Films with (10-11) faces, calculated band gap, electron affinity and ionisation energy

Listed here are 16 films with (10-11) faces and their band gap, electron affinity and ionisation energy, each value calculated by GPAW with HSE06@PBE. The input structures are PBE relaxed structures.

| crystal | crystal structure | film | band gap (eV) | electron affinity (eV) | ionisation energy (eV) |
|---|---|---|---|---|---|
| GeO2(10-11) | P3_221 | 10.5 Å | 2.6 | 6.32 | 8.96 |
| LiNbO3(10-11) | R-3 | 17.3 Å | 5.6 | 3.01 | 8.60 |
| Ga2O3(10-11) | R-3c | 4.2 Å | 3.9 | 4.59 | 8.44 |
| AlGaO3(10-11) | R-3 | 16.3 Å | 4.3 | 4.12 | 8.43 |
| In2O3(10-11) | R-3c | 9.2 Å | 2.2 | 5.77 | 7.97 |
| Li2Nb2SO5(10-11) | – | 9 Å, S at the surface | 3.9 | 3.81 | 7.68 |
| NaNbO3(10-11) | – | 9 Å, O at the surface | 5.7 | 1.88 | 7.62 |
| In2S3(10-11) | R-3c | 8.2 Å | 2.2 | 5.16 | 7.35 |
| Na2Nb2SO5(10-11) | – | 9 Å, S at the surface | 4.3 | 2.86 | 7.13 |
| Na2Nb2SeO5(10-11) | – | 9 Å, Se at the surface | 3.8 | 3.06 | 6.87 |
| Li6TeO6(10-11) | R-3 | 10.0 Å | 4.4 | 1.94 | 6.33 |
| BaAg2S2(10-11) | P-3m1 | 13.5 Å | 1.9 | 3.67 | 5.61 |
| CaZn2As2(10-11) | P-3m1 | 12.9 Å | 1.5 | 3.59 | 5.05 |
| C(10-11) | P6_3/mmc | 4.8 Å, H-capped | 3.9 | 0.67 | 4.56 |
| Hf2P2S(10-11) | P-3m1 | 6.2 Å | 1.0 | 2.96 | 3.92 |
| Rb2O(10-11) | R-3m | 7.3 Å | 1.7 | 1.32 | 2.99 |

A higher ionisation energy generally goes with a larger electron affinity here, though not in every case. LiNbO3(10-11) and In2S3(10-11) go against this: LiNbO3(10-11) has the higher ionisation energy (8.60 eV against 7.35 eV) but the smaller electron affinity (3.01 eV against 5.16 eV). Electron affinity spans from 0.67 eV for C(10-11) to 6.32 eV for GeO2(10-11).